The table holds minimum direct gaps for 9 crystals of three elements. The values come from HSE06@PBE calculations run in GPAW. All calculations use structures relaxed earlier with LDA. No calculation lies behind the mean atomic mass. The formula fixes it.

| crystal | minimum direct gap (eV) | mean atomic mass (u) |
|---|---|---|
| Al2CdS4 (I-4) | 4.1 | 42.1 |
| MgZn5Se6 (P3m1) | 2.6 | 68.8 |
| AlInO3 (R3c) | 4.3 | 38.0 |
| Mg5CdO6 (Cm) | 3.5 | 27.5 |
| CsNa5S6 (Amm2) | 2.7 | 36.7 |
| Al2SbAs (Pmn2_1) | 1.4 | 62.7 |
| Cd2HgCl6 (Immm) | 3.1 | 70.9 |
| SiGeO4 (I4_1md) | 5.3 | 27.5 |
| GaInTe3 (Cm) | 0.8 | 113.5 |

Crystals with a larger minimum direct gap mostly have a lower mean atomic mass. Al2CdS4 and CsNa5S6 do not fit. The minimum direct gap is larger for Al2CdS4 (4.1 eV against 2.7 eV), while the mean atomic mass of Al2CdS4 is higher (42.1 u against 36.7 u). Averaged over the 3 crystals that contain oxygen, the minimum direct gap is 4.4 eV. For the remaining crystals it is 2.5 eV. Minimum direct gap ranges from 0.8 eV for GaInTe3 to 5.3 eV for SiGeO4.